### Calculated outward shift of the neighbours and maximum gap near the Fermi level of point defects in crystals that contain carbon

For 8 point defects in crystals that contain carbon we calculated the outward shift of the neighbours and maximum gap near the Fermi level with PBE, using VASP. The results are collected in the table below.

```
crystal  crystal structure                                                      defect  mean outward shift of neighbours (Å)  max. gap near the Fermi level (eV)
TiSiC2              P6_3mc  Si-on-C antisite (next to 3 Si and 1 Ti), cell of 32 atoms                                   0.3                                0.31
Si6GeC5               P31m                   C vacancy (site 2 of 2), cell of 35 atoms                                  −0.1                                0.38
Na2PtC2              P-3m1                                Pt vacancy, cell of 29 atoms                                   0.0                                0.50
SiC            zinc blende                                Si vacancy, cell of 53 atoms                                   0.2                                0.56
Si5SnC6               P3m1            C-on-Si antisite (site 4 of 5), cell of 36 atoms                                  −0.2                                0.61
NiCO3                 R-3c                                Ni vacancy, cell of 29 atoms                                   0.2                                0.79
VSbC2                  R3m                          Sb-on-V antisite, cell of 28 atoms                                   0.2                                0.81
Si7SnC8                 Pm                  Si vacancy (site 4 of 7), cell of 31 atoms                                   0.3                                1.14
```

Values of the maximum gap near the Fermi level range from 0.31 eV for the Si-on-C antisite in TiSiC2 to 1.14 eV for the Si vacancy in Si7SnC8. For the crystals in the table, the maximum gap near the Fermi level and the outward shift of the neighbours appear to be unrelated.